# Crystals that contain tin: band gap and effective hole mass

Listed here are 13 crystals that contain tin with their band gap and effective hole mass. The values come from calculations with LAK, run in VASP. Structural relaxation preceded these calculations and was done with rev-vdW-DF2. Unlike the other columns, the mean atomic mass requires no calculation beyond the formula.

| crystal | structure | mean atomic mass (u) | band gap (eV) | hole mass (mₑ) |
|---|---|---|---|---|
| MgSn3O4 | P4mm | 55.55 | 1.4 | 0.86 |
| ZnSn3O4 | P4mm | 60.69 | 1.3 | 0.78 |
| Ge3SnS4 | Pm | 58.10 | 1.3 | 0.49 |
| Ge3SnSe4 | Pm | 81.56 | 0.9 | 0.35 |
| SnPbO2 | P4/nmm | 89.48 | 0.8 | 1.69 |
| GeSnO2 | P4/nmm | 55.83 | 0.7 | 3.52 |
| GeSn2Se3S3 | P3m1 | 71.46 | 0.6 | 0.54 |
| SnSe | Cmcm | 98.84 | 0.6 | 0.12 |
| TiPt2SnSe6S2 | Cm | 91.22 | 0.5 | 0.60 |
| ZrSn2Se6 | C2/m | 89.16 | 0.5 | 0.36 |
| CdSn3O4 | P4mm | 66.57 | 0.4 | 0.82 |
| ZnSnTe2 | Pmn2_1 | 109.82 | 0.4 | 0.26 |
| SnBiSbTe4 | R3m | 137.12 | 0.4 | 0.06 |

GeSnO2 shows the largest effective hole mass in the table (3.52 mₑ), while SnBiSbTe4 shows the smallest (0.06 mₑ). A higher mean atomic mass goes, on the whole, with a smaller effective hole mass. Against the trend, SnPbO2 combines a higher mean atomic mass than Ge3SnS4 (89.48 u versus 58.10 u) with a larger effective hole mass (1.69 mₑ versus 0.49 mₑ).